Values of elastic constant C12, formation energy and shear modulus in crystals of space group F-43m

The table below lists the elastic constant C12, formation energy and shear modulus of 9 crystals of space group F-43m, all calculated with SevenNet-0 in SevenNet.

```
crystal   C12 (GPa)  formation energy (eV/atom)  shear modulus (GPa)
TaNbV4        179.3                       -0.09                   47
MgPt4Sn       155.8                       -0.44                   18
TaNbCo4       180.0                       -0.22                   55
ZrMnAlCo      125.5                       -0.40                   29
BaCaFeH6       22.6                       -0.51                   14
SiCO4         169.4                       -1.74                   67
InCu4Ag       102.0                        0.00                   27
TiNbAlMo      146.7                       -0.31                   17
HfPd5         133.9                       -0.46                   32
```

Crystals with a higher elastic constant C12 mostly show a higher shear modulus too, although not every pair need follow this. One departure concerns MgPt4Sn and ZrMnAlCo. With 155.8 GPa, MgPt4Sn has a higher elastic constant C12 than ZrMnAlCo with 125.5 GPa, but its shear modulus is lower: 18 GPa compared with 29 GPa. A second exception is TiNbAlMo, which has a higher elastic constant C12 than InCu4Ag (146.7 GPa against 102.0 GPa), yet its shear modulus is lower than that of InCu4Ag (17 GPa against 27 GPa). At the top end of the elastic constant C12 values sits TaNbCo4 with 180.0 GPa. At the bottom end is BaCaFeH6 with 22.6 GPa.